Crystals that contain molybdenum: net spin moments per atom

For 13 crystals that contain molybdenum, the net spin moments per atom given here were computed at the MS2 level using VASP. All calculations start from structures relaxed with PBEsol. Unlike the other columns, the mean atomic mass is obtained from the formula rather than from the calculations.

| crystal | net moment per atom (μB) | mean atomic mass (u) |
|---|---|---|
| NaMo2O4 (I4_1/amd) | 0.00 | 39.8 |
| MoSeO4 (Cmmm) | 0.00 | 39.8 |
| CrAl8Mo (C2/m) | 0.10 | 36.4 |
| CrMoN3F3 (Cm) | 0.12 | 30.9 |
| BaMoP2O8 (C2/m) | 0.17 | 35.3 |
| HfTi2MoO8 (Cmm2) | 0.17 | 41.5 |
| BaMoAs2O8 (C2/m) | 0.17 | 42.6 |
| BaMoAsPO8 (Cm) | 0.17 | 38.9 |
| Sr4Fe3MoO12 (P4/mmm) | 0.21 | 40.3 |
| MnMoSeS (P3m1) | 0.37 | 65.5 |
| FeMoB (P-62m) | 0.44 | 54.2 |
| Fe2Mo (P6_3/mmc) | 0.67 | 69.2 |
| Co2RhMo (P3m1) | 0.85 | 79.2 |

Averaged over the 7 crystals that contain oxygen, the net spin moment per atom is 0.13 μB. The remaining crystals average 0.42 μB. Taken as a whole, the entries with a higher mean atomic mass also show a larger net spin moment per atom in most cases. NaMo2O4 and BaMoP2O8 run counter to this tendency. NaMo2O4 has the higher mean atomic mass of the two, 39.8 u against 35.3 u, but a smaller net spin moment per atom, 0.00 μB against 0.17 μB.

These results do not indicate whether every crystal listed can be made. Some of them exist only on paper.